Table of point defects in crystals that contain aluminium with change in volume per atom and density of states near the Fermi level

We tabulate the change in volume per atom and density of states near the Fermi level for 7 point defects in crystals that contain aluminium. Every entry was calculated. The method is r2SCAN, and the program is VASP.

| crystal | crystal structure | defect | change in volume (%) | DOS within 0.4 eV of the Fermi level (states/eV per atom) |
|---|---|---|---|---|
| Zr6AlSn | Pm-3 | Zn-doped, cell of 32 atoms | −0.2 | 1.113 |
| Cr2AlC | P6_3/mmc | In-doped, cell of 32 atoms | 1.7 | 0.795 |
| ThAlRh | P-62m | Pt-doped, cell of 27 atoms | 0.4 | 0.584 |
| Al3CuAg | P3m1 | Pb-doped, cell of 30 atoms | 3.2 | 0.270 |
| Ti4AlRu5 | P4/mmm | 25% Hf | 3.4 | 0.262 |
| AlCu | NiAs type | 25% Au | 7.2 | 0.242 |
| Hf3Al4C6 | R-3m | 25% Sn | 4.6 | 0.075 |

Crystals with a larger change in volume per atom mostly have a lower density of states near the Fermi level. This is a tendency, not a strict rule. An exception: In-doped Cr2AlC has a change in volume per atom of 1.7 %, above the 0.4 % of Pt-doped ThAlRh. Its density of states near the Fermi level, 0.795 states/eV per atom, is higher than the 0.584 states/eV per atom of Pt-doped ThAlRh. Of all crystals here, AlCu with 25% Au has the largest change in volume per atom. Its value is 7.2 %. The smallest change in volume per atom is that of Zn-doped Zr6AlSn, at −0.2 %.